## Calculated values of volume per atom and density across crystals of space group P-6m2 that contain bismuth

What follows is a table of volume per atom and density for 9 crystals of space group P-6m2 that contain bismuth, computed with VASP 6.6.1 at the r2SCAN level. Unlike the other columns, the mean atomic mass is not calculated in these runs. It is derived from the formula alone.

```
crystal    volume per atom (Å³)  mean atomic mass (u)  density (g/cm³)
InAu2Bi                    24.1                   179           12.356
In3Au8Bi                   20.0                   177           14.719
Cs3Ag3Bi2                  41.7                   143            5.671
In2BiSb3                   28.8                   134            7.728
InAg4Bi                    21.1                   126            9.925
Rb3Ag3Bi2                  35.9                   125            5.769
K3Ag3Bi2                   31.7                   107            5.623
InCu3AgBi                  18.1                   104            9.512
Zn3BiAs2P                  26.6                    84            5.228
```

Across the table, crystals with a higher density tend to have a smaller volume per atom, although the trend is not strict. An example that runs the other way is Rb3Ag3Bi2, whose density of 5.769 g/cm³ is higher than the 5.228 g/cm³ of Zn3BiAs2P, while its volume per atom, 35.9 Å³, is larger than the 26.6 Å³ found for Zn3BiAs2P.

Density is the mean atomic mass divided by the volume per atom, so Rb3Ag3Bi2 can be denser than Zn3BiAs2P while having the larger volume per atom, provided its atoms are heavy enough. This is the case here, with a mean atomic mass of 125 u for Rb3Ag3Bi2 against 84 u for Zn3BiAs2P. Splitting the table into the 5 crystals that contain indium and all others gives mean volumes per atom of 22.4 Å³ and 34.0 Å³, respectively.